**Table of formation energy, density and lattice parameter a for crystals of the Cu3Au type that contain rhodium**

This table gives calculated formation energy, density and lattice parameter a for 8 crystals of the Cu3Au type that contain rhodium. The calculations used SevenNet-0 and were run in SevenNet.

| crystal | formation energy (eV/atom) | density (g/cm³) | a (Å) |
|---|---|---|---|
| CoRh3 | 0.0421 | 11.394 | 3.770 |
| Co3Rh | 0.0267 | 10.011 | 3.593 |
| CrRh3 | −0.1494 | 10.835 | 3.809 |
| VRh3 | −0.3437 | 10.745 | 3.816 |
| TaRh3 | −0.6081 | 13.663 | 3.904 |
| ZrRh3 | −0.6934 | 10.553 | 3.978 |
| ThRh3 | −0.7329 | 12.656 | 4.140 |
| HfRh3 | −0.7840 | 13.075 | 3.955 |

Values of the lattice parameter a extend from 4.140 Å in the case of ThRh3 to 3.593 Å in the case of Co3Rh. In most cases, a crystal with a larger lattice parameter a than another has the lower formation energy of the two. The tendency does not hold for CoRh3 and Co3Rh: CoRh3 has the larger lattice parameter a of the two, 3.770 Å against 3.593 Å, but its formation energy, 0.0421 eV/atom, is higher than that of Co3Rh, 0.0267 eV/atom.